# Computed basal-plane Drude plasma energy, basal-plane thermal expansion coefficient at 300 K and Grüneisen parameter for crystals of space group P-3m1

This table contains basal-plane Drude plasma energy, basal-plane thermal expansion coefficient at 300 K and Grüneisen parameter of 8 crystals of space group P-3m1, computed at the PBEsol level with VASP.

```
crystal   basal-plane Drude plasma energy (eV)  basal-plane thermal expansion coefficient at 300 K (×10⁻⁶/K)  Grüneisen parameter at 300 K
InAuPd2                                   5.98                                                         24.33                         2.696
ZrHf2C3                                   3.37                                                          5.36                         1.567
Al3Cu2                                    6.37                                                         16.36                         1.892
Hf2TiC3                                   3.54                                                          5.71                         1.595
ZrTaN2                                    5.91                                                          9.08                         1.873
RhRu                                      8.00                                                          5.97                         2.102
HfTaC2                                    5.03                                                          4.98                         1.717
Hf2TiC2N                                  5.68                                                          5.73                         1.622
```

- At the top of the range in basal-plane Drude plasma energy stands RhRu with 8.00 eV. At the bottom stands ZrHf2C3 with 3.37 eV.
- In general, the basal-plane Drude plasma energy is higher where the Grüneisen parameter is larger.
- An exception is seen for InAuPd2 and Al3Cu2: InAuPd2 has the larger Grüneisen parameter of the two (2.696 against 1.892), yet its basal-plane Drude plasma energy is lower (5.98 eV against 6.37 eV).
- A similar Grüneisen parameter, 1.595 for Hf2TiC3 and 1.622 for Hf2TiC2N, is accompanied by a clearly different basal-plane Drude plasma energy: 3.54 eV and 5.68 eV respectively.
- Among the listed crystals, 4 contain carbon. Their mean basal-plane Drude plasma energy is 4.41 eV, compared with 6.57 eV for the rest.